We calculate the volume per atom, Fermi velocity and density of states near the Fermi level of 10 crystals that contain cobalt with PW91, using SIESTA 5.4.2, and collect the results in the table below.

```
crystal      structure  volume per atom (Å³)  mean Fermi velocity (×10⁵ m/s)  DOS within 0.2 eV of the Fermi level (states/eV per atom)
CoMoSi    half-Heusler                  14.3                            1.83                                                      1.240
Co2NiIr           Pmmm                  12.0                            2.44                                                      1.497
CoPt         CsCl type                  13.7                            2.45                                                      1.670
AlCo         CsCl type                  11.7                            3.08                                                      0.453
FeCo3       Cu3Au type                  11.1                            3.20                                                      1.011
LaZrCoAu          Amm2                  21.5                            3.27                                                      0.879
LaHfCoAu          Amm2                  21.2                            3.39                                                      0.852
CoPd              R-3m                  13.4                            3.42                                                      1.147
Co2NiPt           P3m1                  12.4                            3.51                                                      0.902
CoRuSi2         P4/mmm                  11.9                            3.85                                                      0.488
```

Sorting by volume per atom does not bring the density of states near the Fermi level values into any clear order. LaZrCoAu shows the largest volume per atom in the table, at 21.5 Å³, while FeCo3 has the smallest, at 11.1 Å³.